Crystals of the CsCl type compared by lattice parameter a and density

Calculated values only: lattice parameter a and density of 9 crystals of the CsCl type, obtained with VASP at the r2SCAN level. No calculation lies behind the mean atomic mass. It is fixed by the composition in the formula.

| crystal | mean atomic mass (u) | a (Å) | density (g/cm³) |
|---|---|---|---|
| AlNi | 42.8 | 2.86 | 6.1 |
| TaRu | 141.0 | 3.16 | 14.8 |
| PtGe | 133.9 | 3.16 | 14.1 |
| TiAl | 37.4 | 3.18 | 3.9 |
| SiGe | 50.4 | 3.21 | 5.1 |
| YbPd | 139.7 | 3.47 | 11.1 |
| CaTi | 44.0 | 3.76 | 2.8 |
| KBr | 59.5 | 3.98 | 3.1 |
| BaNa | 80.2 | 4.73 | 2.5 |

The lattice parameter a ranges from 2.86 Å for AlNi to 4.73 Å for BaNa. Broadly, where the lattice parameter a is larger, the density is lower. YbPd and TiAl go against this: YbPd has the larger lattice parameter a (3.47 Å against 3.18 Å), yet its density is higher, 11.1 g/cm³ against 3.9 g/cm³. For TaRu the lattice parameter a is 3.16 Å and for SiGe it is 3.21 Å, nearly equal. The density, however, is 14.8 g/cm³ for TaRu and 5.1 g/cm³ for SiGe.